Data set: nitrogen-doped crystals and their change in volume per atom and distance to the site's neighbours

The change in volume per atom and distance to the site's neighbours of 16 nitrogen-doped crystals are given below. These values come from calculations with SevenNet-l3i5+D3(BJ) in SevenNet.

```
crystal     crystal structure                                                              defect  change in volume (%)  mean distance to neighbours (Å)
La2O3                    C2/m  N-doped, −1% biaxial strain in the (11-20) plane, cell of 30 atoms                   0.4                            2.715
Ca3PbO                  Pm-3m                                           N-doped, cell of 35 atoms                   0.0                            2.381
LaClO                  P4/nmm                                           N-doped, cell of 24 atoms                   0.5                            2.376
YClO                   P4/nmm                                           N-doped, cell of 24 atoms                   0.9                            2.240
CdO                  P4_2/mnm                                           N-doped, cell of 32 atoms                  −0.1                            2.185
GaInAs2                  P3m1                                           N-doped, cell of 36 atoms                  −3.8                            2.114
Ba2ZrHfO6              P4/mmm                                           N-doped, cell of 30 atoms                   0.6                            2.113
Ba2SrHf3O9               Cmmm                                           N-doped, cell of 30 atoms                   0.7                            2.093
MgZn3O4                  R-3m                                           N-doped, cell of 32 atoms                  −0.5                            2.089
MgZnO2                   Pmmn    N-doped, −2% biaxial strain in the (010) plane, cell of 32 atoms                   0.0                            2.070
HfS2                CdI2 type   N-doped, −1% biaxial strain in the (0001) plane, cell of 27 atoms                  −0.5                            2.040
ZrTiPb2O6                Pmm2                                           N-doped, cell of 40 atoms                   0.3                            2.007
SnSiO4                   Cmmm                                           N-doped, cell of 24 atoms                   0.2                            1.993
SiSn3O8                  Cmmm                                           N-doped, cell of 24 atoms                   1.0                            1.992
ZnBeSe2                  P3m1                                           N-doped, cell of 36 atoms                  −3.7                            1.742
MgVO3                    Cmcm                                           N-doped, cell of 40 atoms                   0.2                            1.615
```

- The distance to the site's neighbours ranges from 1.615 Å for N-doped MgVO3 to 2.715 Å for N-doped La2O3. So N-doped La2O3 has the largest value, and N-doped MgVO3 has the smallest.
- Sorting by the distance to the site's neighbours does not put the change in volume per atom in any clear order. The two quantities appear unrelated here.
- Split the table into two groups. The 3 crystals that contain magnesium have a mean distance to the site's neighbours of 1.925 Å. The others have a mean of 2.153 Å.